Electron affinity and band gap of films with (010) faces that contain oxygen

The table below lists the electron affinity and band gap of 12 films with (010) faces that contain oxygen. I calculate all values with LDA in VASP. Before these calculations, PBEsol serves to relax the crystal structures.

| crystal | crystal structure | film | electron affinity (eV) | band gap (eV) |
|---|---|---|---|---|
| GeSnO4(010) | Cmmm | 13.1 Å | 6.8 | 1.0 |
| SnSiO4(010) | Cmmm | 6.4 Å | 6.2 | 1.6 |
| TiO2(010) | Pbca | 13.8 Å | 5.9 | 2.2 |
| SiGeO4(010) | Cmmm | 15.3 Å | 5.7 | 2.3 |
| TaVO5(010) | P2_1/m | 5.6 Å | 5.2 | 2.0 |
| Cd2SnO4(010) | Pbam | 5.0 Å | 5.1 | 0.9 |
| Ta2O5(010) | Cmmm | 19.5 Å | 5.1 | 0.8 |
| Si3GeO8(010) | Immm | 9.0 Å | 5.1 | 3.0 |
| MgSnO2(010) | P2_1/m | 5.3 Å | 3.3 | 1.4 |
| Ti2N2O(010) | Cmc2_1 | 12.0 Å | 3.0 | 1.9 |
| ScAlCu2O4(010) | C2/m | 7.6 Å | 2.7 | 2.0 |
| K2PdO2(010) | Immm | 10.5 Å | 2.2 | 0.1 |

K2PdO2(010) has the smallest band gap, 0.1 eV, and Si3GeO8(010) the largest, 3.0 eV. Sorting by electron affinity does not bring the band gap into any clear order in this set. Of the crystals in the table, 3 contain silicon. Their mean band gap is 2.3 eV, against 1.4 eV for the others. The electron affinity hardly separates TaVO5(010) (5.2 eV) from Ta2O5(010) (5.1 eV), while the band gap does: 2.0 eV for TaVO5(010), 0.8 eV for Ta2O5(010).